Antimony-doped crystals that contain sulfur: distance to the site's neighbours, substitution energy and change in volume per atom

Calculations with PBE+D3(BJ) in VASP give the distance to the site's neighbours, substitution energy and change in volume per atom of the 17 antimony-doped crystals that contain sulfur shown in the table.

```
crystal,crystal structure,defect,mean distance to neighbours (Å),substitution energy (eV),change in volume (%)
Sn3Se4S2,Cm,"Sb-doped, cell of 27 atoms",2.936,1.48,-0.5
HfPtSe2S2,Pm,"Sb-doped, cell of 24 atoms",2.935,1.34,0.0
ZrHfSeS3,P3m1,"Sb-doped, cell of 36 atoms",2.934,2.60,0.4
Sc2CuSeS3,P-6m2,"Sb-doped, cell of 28 atoms",2.887,2.70,0.7
Hf2NbTe4S2,P3m1,"Sb-doped, cell of 36 atoms",2.829,2.61,0.5
Sn2Se3S,P3m1,"Sb-doped, cell of 24 atoms",2.760,0.72,0.1
MoSeS,P3m1,"Sb-doped, cell of 36 atoms",2.709,4.73,2.0
Hf3ReS8,P-6m2,"Sb-doped, cell of 36 atoms",2.670,4.63,0.6
Sn4SeS7,Pm,"Sb-doped, cell of 24 atoms",2.657,0.96,0.2
Sn4Se3S5,P3m1,"Sb-doped, cell of 36 atoms",2.655,0.93,0.0
HfS2,CdI2 type,"Sb-doped, +3% biaxial strain in the (0001) plane, cell of 27 atoms",2.637,4.48,-1.0
Ga4Te2SeS,P3m1,"Sb-doped, cell of 32 atoms",2.629,1.49,1.3
SnS2,CdI2 type,"Sb-doped, −1.2% biaxial strain in the (0001) plane, cell of 27 atoms",2.616,1.07,-0.1
Al2Cu2Bi2S3Cl8,P6_3/m,"Sb-doped, cell of 34 atoms",2.607,0.39,-0.6
NbW2MoS8,P-6m2,"Sb-doped, cell of 36 atoms",2.601,4.93,2.5
ZrHfS4,P-3m1,"Sb-doped, cell of 24 atoms",2.588,4.60,1.2
WMo3S8,Imm2,"Sb-doped, cell of 24 atoms",2.528,5.46,3.6
```

The largest change in volume per atom in the table belongs to Sb-doped WMo3S8, with 3.6 %. The smallest belongs to Sb-doped HfS2, with -1.0 %. Crystals with a higher substitution energy tend to have a larger change in volume per atom as well. An exception: Sb-doped HfS2 has a higher substitution energy than Sb-doped Sn4SeS7 (4.48 eV and 0.96 eV), but the change in volume per atom of Sb-doped HfS2, -1.0 %, is smaller than that of Sb-doped Sn4SeS7, 0.2 %. The tendency fails for Sb-doped Sn3Se4S2 and Sb-doped Sn2Se3S too. Although the substitution energy of Sb-doped Sn3Se4S2, 1.48 eV, is higher than that of Sb-doped Sn2Se3S, 0.72 eV, the change in volume per atom of Sb-doped Sn3Se4S2, -0.5 %, is smaller than that of Sb-doped Sn2Se3S, 0.1 %. Split the table into the 3 crystals that contain molybdenum and the rest. The mean change in volume per atom is 2.7 % for the first group and 0.2 % for the second.